Calculated minimum direct gaps for crystals that contain lead

Here are 8 crystals that contain lead with their minimum direct gaps. These values come from rev-vdW-DF2 calculations run in VASP. The crystal structures were relaxed beforehand with PBE+D3(BJ), not with the method used for these values. Unlike the other columns, the mean atomic mass is simply worked out from the formula.

| crystal | structure | minimum direct gap (eV) | mean atomic mass (u) |
|---|---|---|---|
| ZnPbTeSe | R3m | 1.152 | 119.8 |
| SnPbO3 | Cmcm | 2.019 | 74.8 |
| CdPbTeSe | R3m | 0.994 | 131.5 |
| PbO | Pbcm | 2.270 | 111.6 |
| SiPbO3 | Cmcm | 1.278 | 56.7 |
| PbGeO3 | Cmcm | 1.898 | 65.6 |
| PbI2 | R-3m | 2.138 | 153.7 |
| HgPbTeSe | R3m | 0.862 | 153.6 |

The largest minimum direct gap in the table belongs to PbO (2.270 eV). The smallest belongs to HgPbTeSe (0.862 eV). If you compare the minimum direct gap column with the mean atomic mass column, there is no clear pattern between them in this set.